### Table of electron affinity, mean nearest-neighbour distance, band gap and ionisation energy for single layers

Here we compare 11 single layers. For each one the table gives the electron affinity, mean nearest-neighbour distance, band gap and ionisation energy. The values come from PBE calculations in the unnamed code.

```
crystal       electron affinity (eV)  mean nearest-neighbour distance (Å)  band gap (eV)  ionisation energy (eV)
As2Se3                           4.5                                2.518            0.7                     5.2
Bi2Sb2Te3Se3                     4.7                                2.923            0.7                     5.4
GaSbTe2Se                        4.3                                2.610            0.7                     5.0
Zr3TiS8                          5.6                                2.505            0.7                     6.3
Sn2Se3S                          5.3                                2.686            0.8                     6.1
ScSbTe2Se                        4.2                                2.782            1.0                     5.2
As2S3                            4.6                                2.321            1.0                     5.6
PtS2                             4.6                                2.402            1.8                     6.4
SiSe2                            3.3                                2.298            2.7                     5.9
Si2Se3S                          3.2                                2.227            2.8                     6.0
SiS2                             3.2                                2.145            3.4                     6.6
```

- The mean nearest-neighbour distance and the band gap tend to move in opposite directions. A larger mean nearest-neighbour distance usually goes with a smaller band gap.
- An exception is ScSbTe2Se against Zr3TiS8. Its mean nearest-neighbour distance is larger (2.782 Å against 2.505 Å), yet its band gap is larger (1.0 eV against 0.7 eV).
- The 3 crystals that contain silicon have a mean band gap of 3.0 eV. The others have a mean of 0.9 eV.